Crystals of four elements and their formation energy and Debye temperature

The formation energy and Debye temperature given below for 9 crystals of four elements were obtained from PET-OMat-S calculations performed with UPET. The mean atomic mass requires no calculation, being determined by the composition of each crystal.

\begin{tabular}{lrrrr}
\hline
crystal & structure & formation energy (eV/atom) & elastic Debye temperature (K) & mean atomic mass (u) \\
\hline
TiTaAl2Co4 & P4/mmm & -0.4601 & 405.63 & 65 \\
TiTaAlRu & Pmmm & -0.3712 & 342.11 & 89 \\
Cs3RbAu7Sn2 & R3m & -0.3948 & 121.53 & 162 \\
YSc4Al2N7 & Cm & -1.6228 & 752.42 & 30 \\
TiCrWN3 & P-3m1 & -0.7172 & 481.28 & 54 \\
MnFe6NiPt2 & P4mm & -0.0467 & 340.34 & 84 \\
BaFeCuAs2 & I-4m2 & -0.4820 & 248.93 & 81 \\
Cr12CdHgGe2 & Fm-3 & 0.2598 & 421.33 & 68 \\
Sr2ZnAsP & Cmc2\_1 & -0.9568 & 275.12 & 69 \\
\hline
\end{tabular}

The Debye temperature ranges from 121.53 K for Cs3RbAu7Sn2 to 752.42 K for YSc4Al2N7. In most cases, a crystal whose mean atomic mass is higher has a Debye temperature that is lower. TiTaAlRu and BaFeCuAs2 depart from this trend: TiTaAlRu has the higher mean atomic mass (89 u against 81 u), yet its Debye temperature is higher (342.11 K against 248.93 K). Averaged over the 3 crystals that contain aluminium, the Debye temperature is 500.05 K. For the other crystals the average is 314.75 K.